# Ionisation energy, electron affinity and surface energy of films that contain molybdenum

So what's in the table: 6 films that contain molybdenum, with ionisation energy, electron affinity and surface energy for each, worked out using PBEsol in GPAW.

| crystal | crystal structure | film | ionisation energy (eV) | electron affinity (eV) | surface energy (J/m²) |
|---|---|---|---|---|---|
| BaMoS4(001) | I4_1/a | 4.1 Å | 5.8 | 4.192 | 0.192 |
| RbMo3Te3(0001) | P6_3/m | 4.6 Å | 4.5 | 4.343 | 0.853 |
| KMo3Te3(0001) | P6_3/m | 4.6 Å | 4.5 | 4.482 | 0.888 |
| HfMoO5(100) | Pmn2_1 | 3.8 Å | 6.8 | 4.486 | 0.475 |
| NaMo3Se3(0001) | P6_3/m | 8.9 Å | 4.5 | 4.508 | 1.113 |
| CoMoSi(110) | half-Heusler | 7.8 Å | 4.9 | 4.827 | 2.116 |

Of all the crystals listed, CoMoSi(110) comes out with the highest surface energy, 2.116 J/m², while BaMoS4(001) has the lowest, 0.192 J/m². Roughly speaking, crystals with a higher surface energy tend to have a larger electron affinity too. RbMo3Te3(0001) and HfMoO5(100) don't follow the trend. The surface energy of RbMo3Te3(0001) is 0.853 J/m², that of HfMoO5(100) 0.475 J/m², yet RbMo3Te3(0001) has the smaller electron affinity: 4.343 eV against 4.486 eV.